### Calculated formation energy, density and band gap of crystals of space group Cm that contain sulfur

The following table gives the formation energy, density and band gap for 9 crystals of space group Cm that contain sulfur. Every entry is the result of an LDA calculation performed with GPAW.

```
crystal    formation energy (eV/atom)  density (g/cm³)  band gap (eV)
MgZn2S3                         -1.10             3.56           2.33
Zn3CdS4                         -0.83             4.59           1.71
Ga4Se3S                         -0.59             4.99           0.92
Ga4TeSe2S                       -0.51             5.15           0.62
Zn4Se3S                         -0.72             5.32           1.44
Cd4Se3S                         -0.57             5.71           0.54
Ti3Cr3S                         -0.21             5.98           0.00
WMoC2S2                          0.29             8.60           0.00
Pt2TeSeS2                       -0.46             9.65           0.00
```

I find that band gap and density tend to move in opposite directions: where the band gap is larger, the density is usually lower. A counterexample: Zn4Se3S (band gap 1.44 eV, density 5.32 g/cm³) and Ga4Se3S (band gap 0.92 eV, density 4.99 g/cm³). The band gap of Zn4Se3S is larger, yet its density is higher. The mean density is 4.49 g/cm³ for the 3 crystals that contain zinc and 6.68 g/cm³ for all the others.

I note that LDA tends to give band gaps below the measured values. The volumes here come from LDA, which usually underestimates them slightly. The densities are therefore slightly overestimated.